The minimum direct gap and ionisation energy of films with (001) faces from calculation

Using CP2K and PBE+D3(BJ), we determined the minimum direct gap and ionisation energy of 11 films with (001) faces. The table summarizes these results. All calculations used structures previously relaxed with PBEsol.

| crystal | crystal structure | film | minimum direct gap (eV) | ionisation energy (eV) |
|---|---|---|---|---|
| Mg3Zn2O5(001) | Immm | 7.5 Å | 0.954 | 4.056 |
| Sr4H7F(001) | – | 14 Å, F at the surface | 3.136 | 4.127 |
| KSbO2(001) | C2/c | 4.6 Å | 2.264 | 4.471 |
| Cd2P3I(001) | C2/c | 3.7 Å | 1.459 | 4.882 |
| Sr4H7Cl(001) | – | 14 Å, Cl at the surface | 3.559 | 5.724 |
| Sr4H7Br(001) | – | 14 Å, Br at the surface | 3.518 | 5.905 |
| LuGaO3(001) | C2/m | 17.9 Å | 1.700 | 6.401 |
| Al2O3(001) | C2/m | 10.9 Å | 2.816 | 6.779 |
| SiGeO4(001) | P2_1/c | 9.4 Å | 2.520 | 7.204 |
| GeSnO4(001) | P-42_1m | 6.1 Å | 1.406 | 7.805 |
| LiAgF4(001) | P2_1/c | 12.1 Å | 0.684 | 8.715 |

We found no systematic connection between the minimum direct gap and the ionisation energy here. The calculations placed LiAgF4(001) at the top of the range in ionisation energy, with 8.715 eV, and Mg3Zn2O5(001) at the bottom, with 4.056 eV.